## Table of substitution energy, distance to the site's neighbours and density of states near the Fermi level: point defects in crystals that contain tantalum

Listed here are the substitution energy, distance to the site's neighbours and density of states near the Fermi level of 7 point defects in crystals that contain tantalum, as obtained from PBEsol calculations run in the unnamed plane-wave code.

```
crystal    crystal structure                             defect  substitution energy (eV)  mean distance to neighbours (Å)  DOS within 0.4 eV of the Fermi level (states/eV per atom)
TaSn2                 I4/mcm         Al-doped, cell of 24 atoms                       0.4                             3.33                                                       0.53
TiTa4Mo5              P4/mmm          V-doped, cell of 40 atoms                       0.0                             2.70                                                       0.88
Ta3NbS8                    –  As-doped, sheet, cell of 36 atoms                       2.2                             2.65                                                       0.59
TiTaC2                  R-3m          N-doped, cell of 28 atoms                      -1.5                             2.20                                                       0.30
TiTaCN                   R3m          B-doped, cell of 28 atoms                       0.6                             2.18                                                       0.32
TaNbC2                  C2/m         Cr-doped, cell of 32 atoms                       1.9                             2.17                                                       0.35
BaSrTa2O6             P4/mmm          F-doped, cell of 40 atoms                       1.7                             2.13                                                       0.26
```

The distance to the site's neighbours ranges from 2.13 Å for F-doped BaSrTa2O6 to 3.33 Å for Al-doped TaSn2. On the whole, a larger distance to the site's neighbours goes together with a higher density of states near the Fermi level in this table. Compare N-doped TiTaC2 with Cr-doped TaNbC2. The distance to the site's neighbours of N-doped TiTaC2 is larger (2.20 Å against 2.17 Å), while its density of states near the Fermi level is lower (0.30 states/eV per atom against 0.35 states/eV per atom), contrary to the tendency.

All defects considered here are neutral. Their energies refer to atoms exchanged with the pure elements.